**Density and mean nearest-neighbour distance of crystals of space group Pm**

For 10 crystals of space group Pm, we calculated the density and mean nearest-neighbour distance with MACE-MPA-0 as implemented in MACE. Unlike the other columns, the mean atomic mass was not calculated but taken from the formula.

| crystal | density (g/cm³) | mean atomic mass (u) | mean nearest-neighbour distance (Å) |
|---|---|---|---|
| WSiO5 | 4.91 | 41.7 | 1.762 |
| SiGeSnN4 | 4.92 | 39.4 | 1.813 |
| ScAl2GaO6 | 4.06 | 26.5 | 1.869 |
| Ge3Sn3N8 | 5.49 | 49.0 | 1.904 |
| ScAl2InN4 | 4.39 | 33.7 | 1.959 |
| Zn3CdSn2O8 | 6.36 | 48.1 | 2.023 |
| Co2PdIrSi4 | 8.35 | 66.1 | 2.323 |
| GaInP2 | 4.30 | 61.6 | 2.449 |
| Ru2W2Si7Ge | 8.65 | 69.9 | 2.548 |
| NaLiMn2Te4 | 4.48 | 81.3 | 2.710 |

Crystals with a larger mean nearest-neighbour distance tend to have a higher mean atomic mass as well. The tendency does not hold for ScAl2GaO6 and WSiO5. Although ScAl2GaO6 has a larger mean nearest-neighbour distance, 1.869 Å compared with 1.762 Å, its mean atomic mass of 26.5 u is lower than the 41.7 u of WSiO5. NaLiMn2Te4 shows the largest mean nearest-neighbour distance, 2.710 Å. At the other end, WSiO5 has the smallest mean nearest-neighbour distance, 1.762 Å. Calculations of this kind do not show whether all of these crystals can be made. Some of them exist only on paper.